## Calculated values of minimum direct gaps for crystals that contain oxygen

For 15 crystals that contain oxygen, we calculated the minimum direct gaps with PBE0@PBE, using GPAW. The results are given below. Prior to these calculations, the structures were relaxed with PBEsol. The mean atomic mass follows from the formula alone and does not depend on the calculations.

| crystal | minimum direct gap (eV) | mean atomic mass (u) |
|---|---|---|
| CaLi2SiO4 (P3_121) | 7.7 | 18.25 |
| Li6NbAsO8 (P2) | 6.1 | 21.09 |
| CaMgAl4O8 (F-43m) | 7.2 | 21.45 |
| MgZnAl3GaO8 (R3m) | 6.6 | 26.31 |
| Si3SnO8 (P2/m) | 5.7 | 27.58 |
| Sr2MgB2O6 (C2/m) | 7.4 | 28.83 |
| Li2ZrMoO6 (R3) | 5.3 | 29.70 |
| MgAs2O6 (P4_2/mnm) | 3.2 | 30.02 |
| Li4YTaO6 (C2) | 6.6 | 32.80 |
| Al2GaInO6 (P-3m1) | 5.2 | 33.45 |
| NaRhO2 (R-3m) | 4.0 | 39.47 |
| HfGa4O8 (C2/m) | 5.4 | 45.03 |
| Sr2CaWO6 (Pmmn) | 5.4 | 49.52 |
| Ba2MgWO6 (Fm-3m) | 5.4 | 57.88 |
| BaSrPb2O6 (Imm2) | 1.5 | 73.53 |

The minimum direct gap is largest for CaLi2SiO4 (7.7 eV) and smallest for BaSrPb2O6 (1.5 eV). Crystals with a larger minimum direct gap tend to have a lower mean atomic mass.

Compared with MgAs2O6, Sr2CaWO6 has a larger minimum direct gap (5.4 eV against 3.2 eV) but a higher mean atomic mass (49.52 u against 30.02 u), contrary to the trend. Averaged over the 3 crystals that contain calcium, the minimum direct gap is 6.8 eV, against 5.2 eV for the other crystals. The minimum direct gap of Li2ZrMoO6 (5.3 eV) is close to that of Ba2MgWO6 (5.4 eV), whereas their mean atomic mass differs clearly, 29.70 u compared with 57.88 u.